## On the defect formation energy and maximum shift of a host atom of point defects in crystals that contain antimony

We calculated the defect formation energy and maximum shift of a host atom of 13 point defects in crystals that contain antimony with PBEsol, using VASP 6.6.1, and the results are given below.

| crystal | crystal structure | defect | defect formation energy (eV) | max. shift of a host atom (Å) |
|---|---|---|---|---|
| NaCdSb | Pnma | Cd vacancy, cell of 23 atoms | 1.1 | 0.25 |
| Ti2AlNi2Sb | R3m | Ni-on-Ti antisite (site 2 of 2), cell of 24 atoms | 2.6 | 0.06 |
| In4SbP3 | P-43m | H interstitial, cell of 33 atoms | 1.2 | 0.59 |
| Al4Sb2AsP | Cm | Sb-on-P antisite, cell of 32 atoms | 0.7 | 0.24 |
| GaInSb2 | P-4m2 | Sb-on-Ga antisite, cell of 32 atoms | 1.4 | 0.25 |
| AlInSbP | P-4m2 | In-on-Sb antisite, cell of 32 atoms | 1.5 | 0.12 |
| TiCoSb | half-Heusler | H interstitial, cell of 25 atoms | 1.1 | 0.11 |
| Al8Sb3AsP4 | R3m | Sb vacancy, cell of 31 atoms | 2.7 | 0.71 |
| BiSbTe2Se | P1 | Bi-on-Se antisite (3-fold site), cell of 30 atoms | 0.9 | 0.17 |
| GaIn2Sb3 | P3m1 | Ga vacancy, +2% biaxial strain in the (0001) plane, cell of 23 atoms | 2.1 | 0.96 |
| SrHfSb2Te2 | Pmm2 | Hf vacancy, −0.75% biaxial strain in the (100) plane, cell of 23 atoms | 2.8 | 0.26 |
| AlIn3Sb3As | R3m | As-on-In antisite (site 1 of 3), cell of 32 atoms | 0.1 | 0.30 |
| Mg14AgSb | P-6m2 | Mg interstitial, cell of 33 atoms | 1.2 | 2.16 |

Across the table, the defect formation energy gave no clear indication of the maximum shift of a host atom. The lowest defect formation energy in the table belonged to the As-on-In antisite in AlIn3Sb3As (0.1 eV), the highest to the Hf vacancy in SrHfSb2Te2 (2.8 eV).

We considered neutral defects only, and their energies refer to the pure elements as the source and sink of atoms.